rev-vdW-DF2 calculations in CP2K 2026.2 gave the effective hole mass, elastic constant C11 and elastic constant C12 listed here for 6 crystals of space group R3m that contain sulfur.

| crystal | hole mass (mₑ) | C11 (GPa) | C12 (GPa) |
|---|---|---|---|
| GeSnS2 | 0.4 | 93.92 | 25.6 |
| ZnSnS2 | 0.5 | 84.12 | 33.7 |
| LiCSN | 1.3 | 18.22 | 12.1 |
| Ge4Se3S | 0.1 | 96.80 | 25.9 |
| ZnPb3Se3S | 0.5 | 40.61 | 21.8 |
| Ge4SeS3 | 0.2 | 99.61 | 29.0 |

At the extremes of effective hole mass stand LiCSN with 1.3 mₑ and Ge4Se3S with 0.1 mₑ. Crystals with a higher elastic constant C11 mostly have a smaller effective hole mass.

The trend fails for Ge4SeS3 against Ge4Se3S. With the higher elastic constant C11 (99.61 GPa against 96.80 GPa), Ge4SeS3 has the larger effective hole mass (0.2 mₑ against 0.1 mₑ). For the 3 crystals that contain germanium, the effective hole mass averages 0.2 mₑ. For the others it averages 0.8 mₑ.